The electronic permittivity, birefringence and minimum direct gap of some crystals that contain titanium

Below are 7 crystals that contain titanium. Their electronic permittivity, birefringence and minimum direct gap come from calculations with LDA in Quantum ESPRESSO 7.5. The structures used here come from an earlier relaxation with PBEsol. The mean atomic mass is not a calculated result. It follows from the formula.

| crystal | mean atomic mass (u) | electronic relative permittivity | birefringence, extraordinary less ordinary index | minimum direct gap (eV) |
|---|---|---|---|---|
| TiO2 (P4_2/nmc) | 26.6 | 8.098 | -0.447 | 2.42 |
| BaTiB2O6 (R-3) | 30.3 | 4.198 | -0.259 | 2.57 |
| HfTiO4 (I-4m2) | 48.4 | 5.390 | -0.144 | 2.49 |
| PbTiO3 (P4mm) | 60.6 | 7.167 | -0.113 | 2.18 |
| SrTiO3 (R3m) | 36.7 | 6.224 | -0.019 | 2.28 |
| SrTiO3 (cubic perovskite) | 36.7 | 6.287 | 0.000 | 2.18 |
| BaTiO3 (cubic perovskite) | 46.6 | 6.807 | 0.000 | 1.85 |

The minimum direct gap and the birefringence tend to move in opposite directions. A crystal with a larger minimum direct gap usually has a lower birefringence. An exception is BaTiB2O6. Its minimum direct gap is larger than that of TiO2, at 2.57 eV against 2.42 eV. Its birefringence is higher, though, at -0.259 against -0.447. The largest minimum direct gap belongs to BaTiB2O6, with 2.57 eV. The smallest minimum direct gap belongs to BaTiO3, with 1.85 eV.